The outward shift of the neighbours, defect formation energy and maximum shift of a host atom of point defects in crystals that contain silver

I ran r2SCAN calculations in VASP 6.6.1 for 10 point defects in crystals that contain silver, and the table gives the outward shift of the neighbours, defect formation energy and maximum shift of a host atom that came out of them.

```
crystal     crystal structure                                      defect  mean outward shift of neighbours (Å)  defect formation energy (eV)  max. shift of a host atom (Å)
ZnAg3                P6_3/mmc         Ag-on-Zn antisite, cell of 24 atoms                                  0.03                          0.07                            0.0
CdAg2GeTe4                I-4         Cd-on-Ge antisite, cell of 32 atoms                                  0.17                          0.08                            0.2
Ag6AuPd                P4/mmm         Ag-on-Au antisite, cell of 32 atoms                                  0.00                          0.22                            0.0
CuAgS                    Cmcm                Cu vacancy, cell of 23 atoms                                 -0.03                          0.29                            0.3
CdAg3                P6_3/mmc                Ag vacancy, cell of 23 atoms                                 -0.04                          0.56                            0.1
SrAgAs               P6_3/mmc         As-on-Ag antisite, cell of 24 atoms                                  0.11                          0.75                            0.1
Cu3Ag              Cu3Au type                Ag vacancy, cell of 31 atoms                                 -0.08                          1.12                            0.1
LaAgSb2                P4/nmm  Sb vacancy (8-fold site), cell of 31 atoms                                 -0.02                          1.25                            0.0
Ta2Cu3Ag                 P3m1         Ta-on-Ag antisite, cell of 24 atoms                                 -0.01                          1.25                            0.1
Ag2PdO2                  Immm                Pd vacancy, cell of 34 atoms                                  0.26                          1.74                            0.3
```

The outward shift of the neighbours and the maximum shift of a host atom do not appear to be related in any clear way here. I find the largest outward shift of the neighbours for the Pd vacancy in Ag2PdO2, 0.26 Å, and the smallest for the Ag vacancy in Cu3Ag, -0.08 Å. If I take the 3 crystals that contain copper, their outward shifts of the neighbours average -0.04 Å. For the rest of the table the average is 0.07 Å. I treat the defects as neutral and give their energies for exchange of atoms with the pure elements.